## Computed distance to the site's neighbours and change in volume per atom in point defects in crystals that contain boron

This table summarizes calculated values of distance to the site's neighbours and change in volume per atom for 8 point defects in crystals that contain boron. Each value comes from MACE-MPA-0, as implemented in MACE.

```
crystal    crystal structure                                                               defect  mean distance to neighbours (Å)  change in volume (%)
Fe2CoNiB4                 Pm                                                               25% Al                            2.479                18.582
Ga5BAs6                 Pmm2                                           Sb-doped, cell of 24 atoms                            2.611                 2.055
RhB                NiAs type                                            P-doped, cell of 32 atoms                            2.274                 1.694
GaBN2                   P3m1                                           Sn-doped, cell of 48 atoms                            2.006                 1.414
WB2                 P6_3/mmc                                                               25% Ta                            2.418                 1.000
Th3B2C3                 P2/m                                            S-doped, cell of 32 atoms                            1.786                 0.493
BP               zinc blende                                            S-doped, cell of 54 atoms                            1.968                 0.130
HfB2                  P6/mmm  N-doped, +1.6% biaxial strain in the (0001) plane, cell of 24 atoms                            1.923                -0.938
```

A larger distance to the site's neighbours generally goes along with a larger change in volume per atom in this set. An example of an exception is provided by Sb-doped Ga5BAs6 and Fe2CoNiB4 with 25% Al. The distance to the site's neighbours is larger for Sb-doped Ga5BAs6 (2.611 Å) than for Fe2CoNiB4 with 25% Al (2.479 Å), but the change in volume per atom is smaller for Sb-doped Ga5BAs6, at 2.055 % against 18.582 %.